The table below lists the maximum atomic spin moment and density of states near the Fermi level of 9 point defects in crystals that contain nickel, all calculated with LDA (VWN) in FLEUR. The crystal structures were relaxed beforehand with a different method, PBEsol.

```
crystal,crystal structure,defect,max. spin moment of an atom (μB),DOS within 0.4 eV of the Fermi level (states/eV per atom)
MnNiSb,half-Heusler,25% Cu,3.650,0.4
NiCu3Pt,R3m,8.33% Mn,3.485,0.8
CoNiPt2,Cmmm,25% Fe,2.930,1.3
FeNi6Pt,Fm-3m,"Cu-doped, cell of 32 atoms",2.920,1.2
Fe3Ni8Pt,Pmmm,12.5% Co,2.813,0.9
ScNi5,P6/mmm,10% Mn,2.625,1.1
Fe5Ni3,C222,"20% Zn, +2% biaxial strain in the (001) plane",2.493,1.1
Co3NiSi4,P4/mmm,16.7% Fe,0.819,0.7
LaNi5,P6/mmm,10% Zn,0.000,1.0
```

The density of states near the Fermi level ranges from 0.4 states/eV per atom for MnNiSb with 25% Cu to 1.3 states/eV per atom for CoNiPt2 with 25% Fe. The density of states near the Fermi level does not follow the maximum atomic spin moment in any evident way here.